### Computed effective hole mass, Young's modulus, maximum zone-centre phonon frequency without LO shift and formation energy across crystals that contain niobium

Each of the 6 crystals that contain niobium in the table was calculated with PBE in the unnamed plane-wave code, and the columns give the resulting effective hole mass, Young's modulus, maximum zone-centre phonon frequency without LO shift and formation energy.

| crystal | structure | hole mass (mₑ) | Young's modulus (GPa) | max. phonon at Γ, no LO shift (cm⁻¹) | formation energy (eV/atom) |
|---|---|---|---|---|---|
| TaNbAl2Pb4O12 | I4/mmm | 0.491 | 249 | 882.1 | −2.144 |
| ScNbO4 | Cmmm | 2.159 | 233 | 772.8 | −3.024 |
| TaNbAg2O6 | P4/m | 0.815 | 214 | 822.8 | −1.902 |
| NbAu3Se3S | R3m | 0.458 | 44 | 359.2 | −0.370 |
| NbAu3Se4 | P-43m | 0.438 | 42 | 257.3 | −0.364 |
| NbAg3Se4 | P-43m | 0.666 | 27 | 273.0 | −0.448 |

The highest Young's modulus in the table belongs to TaNbAl2Pb4O12 (249 GPa), the lowest to NbAg3Se4 (27 GPa). The Young's modulus generally follows the maximum zone-centre phonon frequency without LO shift: a higher maximum zone-centre phonon frequency without LO shift mostly comes with a higher Young's modulus. Compare TaNbAg2O6 and ScNbO4: the maximum zone-centre phonon frequency without LO shift is 822.8 cm⁻¹ for TaNbAg2O6 and 772.8 cm⁻¹ for ScNbO4, yet the Young's modulus of TaNbAg2O6, 214 GPa, is lower than that of ScNbO4, 233 GPa. For the 3 crystals that contain selenium, the mean Young's modulus comes to 38 GPa. The remaining crystals average 232 GPa.